Calculated maximum atomic spin moment, density of states near the Fermi level and degree of spin polarisation near the Fermi level are given for 7 crystals of space group F-43m. The calculations were done with vdW-DF-cx in SIESTA 5.4.2. For the structures, an earlier relaxation with PBEsol was used. The mean atomic mass was not calculated here. It is given by the chemical formula alone.

| crystal | max. spin moment of an atom (μB) | mean atomic mass (u) | DOS within 0.2 eV of the Fermi level (states/eV per atom) | degree of spin polarisation (%) |
|---|---|---|---|---|
| CoNiCuRu | 1.810 | 71 | 1.5 | 22.4 |
| KLaRuSnO6 | 1.262 | 49 | 0.4 | 85.7 |
| KLaZrRuO6 | 1.212 | 47 | 0.3 | 49.5 |
| KLaHfRuO6 | 1.218 | 55 | 0.3 | 53.8 |
| SrCaFeBiO6 | 2.424 | 49 | 0.3 | 81.7 |
| KLaNbRuO6 | 0.216 | 47 | 0.4 | 10.5 |
| Mn2CoGe | 2.525 | 60 | 0.8 | 96.1 |

The degree of spin polarisation near the Fermi level ranges from 10.5 % for KLaNbRuO6 to 96.1 % for Mn2CoGe. In most cases, a higher degree of spin polarisation near the Fermi level goes with a larger maximum atomic spin moment. Exceptions may occur. One exception is KLaHfRuO6 compared with CoNiCuRu: KLaHfRuO6 has the higher degree of spin polarisation near the Fermi level of the two (53.8 % against 22.4 %), yet its maximum atomic spin moment is smaller (1.218 μB against 1.810 μB).